This table holds calculated density of states near the Fermi level, electron mean free path at 300 K and volume per atom for 13 crystals that contain aluminium. The calculations were done in the unnamed code at the r2SCAN level.

| crystal | structure | DOS within 0.2 eV of the Fermi level (states/eV per atom) | electron mean free path at 300 K (nm) | volume per atom (Å³) |
|---|---|---|---|---|
| Al3CuRu2 | P4/mmm | 0.31 | 18.7 | 13.20 |
| Al3Ag | P-3m1 | 0.32 | 15.4 | 16.26 |
| Y6Al2O | Fm-3m | 0.86 | 3.2 | 24.31 |
| Al7Ag | Cmmm | 0.31 | 15.1 | 16.19 |
| V2AlC | R-3m | 0.86 | 2.6 | 12.08 |
| ScHfAl | P4/nmm | 0.85 | 3.0 | 22.02 |
| Al2Ru3Mo3 | R32 | 0.74 | 2.6 | 14.51 |
| AlPd | CsCl type | 0.30 | 14.5 | 14.21 |
| Al5Ni | C2/m | 0.36 | 13.1 | 14.51 |
| Al4Ni3Ag | Cmmm | 0.31 | 12.1 | 12.78 |
| LiAl3 | Cu3Au type | 0.29 | 18.6 | 16.00 |
| TaAlCoRh | P4mm | 0.59 | 8.2 | 13.51 |
| Al7Ag | Fm-3m | 0.28 | 14.1 | 16.12 |

As a rule, the density of states near the Fermi level is lower where the electron mean free path at 300 K is longer, though the rule is not strict. One exception is Al3CuRu2. Its electron mean free path at 300 K is longer than that of Al7Ag (Fm-3m) (18.7 nm against 14.1 nm), and still its density of states near the Fermi level, at 0.31 states/eV per atom, is higher than that of Al7Ag (Fm-3m), at 0.28 states/eV per atom.